### Computed densities of states near the Fermi level across crystals of the CsCl type

This table brings together the densities of states near the Fermi level of 19 crystals of the CsCl type. The numbers come from calculations with PBEsol in FLEUR MaX-R8.1. Before these calculations, all structures had been relaxed with r2SCAN. The mean atomic mass listed for each crystal is fixed by its formula and is not an outcome of the calculations.

| crystal | DOS within 0.2 eV of the Fermi level (states/eV per atom) | mean atomic mass (u) |
|---|---|---|
| GaAg | 0.36 | 88.80 |
| TiFe | 0.30 | 51.86 |
| NiSn | 0.56 | 88.70 |
| AlPt | 0.34 | 111.03 |
| AlRh | 0.26 | 64.95 |
| AlPd | 0.32 | 66.70 |
| CdCu | 0.26 | 87.98 |
| YSb | 0.89 | 105.33 |
| GaPd | 0.33 | 88.07 |
| TiSi | 1.57 | 37.98 |
| InPd | 0.36 | 110.62 |
| LiIn | 0.30 | 60.88 |
| BeNi | 0.48 | 33.85 |
| AuPt | 0.80 | 196.03 |
| CuSi | 0.39 | 45.82 |
| CdPd | 0.41 | 109.41 |
| MgRh | 0.62 | 63.61 |
| CuPd | 1.01 | 84.98 |
| LuZn | 0.84 | 120.17 |

Moving down a group changes the density of states near the Fermi level in a steady upward way here: AlPd 0.32 states/eV per atom, GaPd 0.33 states/eV per atom, InPd 0.36 states/eV per atom. We see no clear connection between the density of states near the Fermi level and the mean atomic mass across these crystals.